Table of band gaps for crystals of three elements

Calculations with HSE06@PBE, performed in GPAW 26.7.0, provide the band gaps of the 10 crystals of three elements tabulated below. The underlying structures are those obtained from an earlier relaxation with rVV10. Mean atomic masses are also listed. They follow from the formula of each crystal rather than from the calculations.

```
crystal           band gap (eV)  mean atomic mass (u)
ZnWO4 (P2/c)               4.61                  52.2
Al5BN6 (P-62m)             3.33                  19.1
SnPbO2 (Cm)                2.08                  89.5
WMo3S8 (P-6m2)             1.38                  60.7
ZnSn3O4 (Pmm2)             1.24                  60.7
WTeSe (P6_3mc)             1.18                 130.1
WMo3Te8 (Pmm2)             1.12                 124.4
W2TeS3 (P3m1)              0.90                  98.6
CdSnBr4 (P4/nmm)           0.80                  91.8
Pb2SeS (P4mm)              0.70                 131.4
```

The band gap and the mean atomic mass show a broad tendency to run in opposite directions. Crystals with a larger band gap mostly have a lower mean atomic mass. Against this tendency, WTeSe has a larger band gap than CdSnBr4 (1.18 eV and 0.80 eV) but a higher mean atomic mass (130.1 u and 91.8 u). A comparison of group means shows that the 3 crystals that contain oxygen average 2.64 eV in band gap, and the others 1.34 eV.